### Table of transverse speed of sound and elastic constant C12 for crystals of space group F-43m

Calculations with PBE, run in Quantum ESPRESSO, provide the transverse speed of sound and elastic constant C12 of the 10 crystals of space group F-43m below.

| crystal | transverse speed of sound (km/s) | C12 (GPa) |
|---|---|---|
| CsRbSnI6 | 0.90 | 6 |
| Be5Pt | 4.64 | 55 |
| Be5Au | 4.12 | 54 |
| CsRbSnBr6 | 1.04 | 6 |
| SnSiO4 | 2.91 | 97 |
| ZrSiO4 | 3.07 | 94 |
| KAgSnF6 | 1.47 | 24 |
| Be5Pd | 5.26 | 55 |
| CsRbSnCl6 | 1.24 | 7 |
| GeSnO4 | 2.54 | 85 |

The table shows a tendency for the transverse speed of sound to be higher when the elastic constant C12 is higher. Against the trend, the transverse speed of sound of SnSiO4 is lower than that of Be5Pd, 2.91 km/s against 5.26 km/s, although its elastic constant C12 is higher, 97 GPa against 55 GPa. Another exception appears with Be5Au and GeSnO4. Although GeSnO4 has the higher elastic constant C12, 85 GPa compared with 54 GPa for Be5Au, its transverse speed of sound of 2.54 km/s is lower than that of Be5Au, which is 4.12 km/s. Averaged over the 3 crystals that contain oxygen, the elastic constant C12 is 92 GPa. The remaining crystals average 30 GPa. Whether all of these crystals can be made does not follow from such calculations. Some exist only on paper.